Crystals that contain hydrogen: calculated elastic constant C33 and band gap

I calculated elastic constant C33 and band gap for 13 crystals that contain hydrogen with PBEsol, using VASP 6.6.1. The results are collected in the table below. Calculations of this kind say nothing about whether each of these crystals can be made, and some exist only on paper.

| crystal | structure | C33 (GPa) | band gap (eV) |
|---|---|---|---|
| PbHCl | P4/nmm | 51.54 | 1.5 |
| Cs2LiGaH6 | P-3m1 | 68.24 | 1.5 |
| YHF2 | P4/mmm | 97.18 | 3.9 |
| LiBiH6 | R-3 | 33.98 | 0.0 |
| CaGaSnH | P3m1 | 58.22 | 0.2 |
| SrAl2H2 | P-3m1 | 46.29 | 0.0 |
| CaHF | P4/nmm | 121.53 | 2.4 |
| Sc3GaH12 | R-3m | 66.12 | 1.0 |
| GaIn3H12 | R-3m | 64.37 | 0.3 |
| SrHF | P4/nmm | 93.02 | 2.7 |
| SrHCl | P4/nmm | 61.86 | 3.7 |
| LiAg3H4F8 | R-3m | 78.00 | 1.7 |
| Li3AgH4F8 | R-3m | 133.90 | 3.1 |

As a rule, the band gap is larger where the elastic constant C33 is higher, though not in every case. LiAg3H4F8 and SrHCl are an exception. LiAg3H4F8 has the higher elastic constant C33 (78.00 GPa against 61.86 GPa). Yet its band gap is smaller, at 1.7 eV against 3.7 eV.